The table below lists the transverse speed of sound, density and bulk modulus of 12 crystals that contain indium. All values were calculated with GFN1-xTB in tblite 0.8.0.

```
crystal              transverse speed of sound (km/s)  density (g/cm³)  bulk modulus (GPa)
Al2Ga2InAsP4 (Cm)                                 3.1            3.723                  69
Al2GaIn4P7 (R3m)                                  2.7            3.905                  69
Al6Ga4In2As3P9 (P1)                               2.9            3.603                  69
In8AsP7 (R3)                                      2.2            5.278                  67
Al7InAs3P5 (Cm)                                   3.1            3.219                  66
Al2In3AsP4 (Cm)                                   2.6            4.128                  66
In4AsP3 (I-42m)                                   2.2            4.837                  64
In3AsP2 (Imm2)                                    2.1            4.931                  62
In6SbAsP4 (Cm)                                    1.9            5.021                  62
Ga2In3As4P (R3m)                                  1.8            5.335                  60
In8As5P3 (P2)                                     1.8            5.242                  58
AlGaInAs3 (P1)                                    2.0            5.164                  40
```

When we compare transverse speed of sound and density, we find that they tend to move in opposite directions: a higher transverse speed of sound mostly goes with a lower density. The trend does not hold for In8AsP7 and In6SbAsP4. Although the transverse speed of sound of In8AsP7 is higher (2.2 km/s compared with 1.9 km/s), its density of 5.278 g/cm³ is higher than the 5.021 g/cm³ of In6SbAsP4. It is useful to divide the table into two groups. For the 6 crystals that contain aluminium, the mean density is 3.957 g/cm³. For the other crystals it is 5.107 g/cm³.